# Density of states near the Fermi level, volume per atom and band gap across crystals of space group P4/nmm that contain fluorine

The numbers below are calculated, not measured. They give density of states near the Fermi level, volume per atom and band gap for 11 crystals of space group P4/nmm that contain fluorine, from PBEsol runs in VASP 6.6.1. I didn't calculate the mean atomic mass. It's taken from the formula of each crystal.

```json
[
  {"crystal": "CaFePF", "DOS within 0.2 eV of the Fermi level (states/eV per atom)": 0.47, "mean atomic mass (u)": 36.47, "volume per atom (Å³)": 14.24, "band gap (eV)": 0.00},
  {"crystal": "CaFeAsF", "DOS within 0.2 eV of the Fermi level (states/eV per atom)": 0.49, "mean atomic mass (u)": 47.46, "volume per atom (Å³)": 15.13, "band gap (eV)": 0.00},
  {"crystal": "CaFeSbF", "DOS within 0.2 eV of the Fermi level (states/eV per atom)": 0.30, "mean atomic mass (u)": 59.17, "volume per atom (Å³)": 17.76, "band gap (eV)": 0.00},
  {"crystal": "BaMnPF", "DOS within 0.2 eV of the Fermi level (states/eV per atom)": 0.59, "mean atomic mass (u)": 60.56, "volume per atom (Å³)": 18.43, "band gap (eV)": 0.00},
  {"crystal": "Sb2POF", "DOS within 0.2 eV of the Fermi level (states/eV per atom)": 0.15, "mean atomic mass (u)": 61.90, "volume per atom (Å³)": 16.95, "band gap (eV)": 0.00},
  {"crystal": "In2PF", "DOS within 0.2 eV of the Fermi level (states/eV per atom)": 0.21, "mean atomic mass (u)": 69.90, "volume per atom (Å³)": 20.83, "band gap (eV)": 0.00},
  {"crystal": "HgHF", "DOS within 0.2 eV of the Fermi level (states/eV per atom)": 0.18, "mean atomic mass (u)": 73.53, "volume per atom (Å³)": 12.01, "band gap (eV)": 0.00},
  {"crystal": "In2AsF", "DOS within 0.2 eV of the Fermi level (states/eV per atom)": 0.31, "mean atomic mass (u)": 80.89, "volume per atom (Å³)": 21.82, "band gap (eV)": 0.00},
  {"crystal": "BaMnSbF", "DOS within 0.2 eV of the Fermi level (states/eV per atom)": 0.64, "mean atomic mass (u)": 83.26, "volume per atom (Å³)": 22.97, "band gap (eV)": 0.00},
  {"crystal": "In2SbF", "DOS within 0.2 eV of the Fermi level (states/eV per atom)": 0.39, "mean atomic mass (u)": 92.60, "volume per atom (Å³)": 23.93, "band gap (eV)": 0.00},
  {"crystal": "In2BiF", "DOS within 0.2 eV of the Fermi level (states/eV per atom)": 0.26, "mean atomic mass (u)": 114.40, "volume per atom (Å³)": 24.88, "band gap (eV)": 0.00}
]
```

There is a rough trend. A higher mean atomic mass mostly comes with a larger volume per atom. Compare HgHF with CaFeSbF. HgHF has a higher mean atomic mass (73.53 u against 59.17 u). Its volume per atom, though, is smaller: 12.01 Å³ against 17.76 Å³. In2BiF has the largest volume per atom, at 24.88 Å³. HgHF has the smallest, at 12.01 Å³.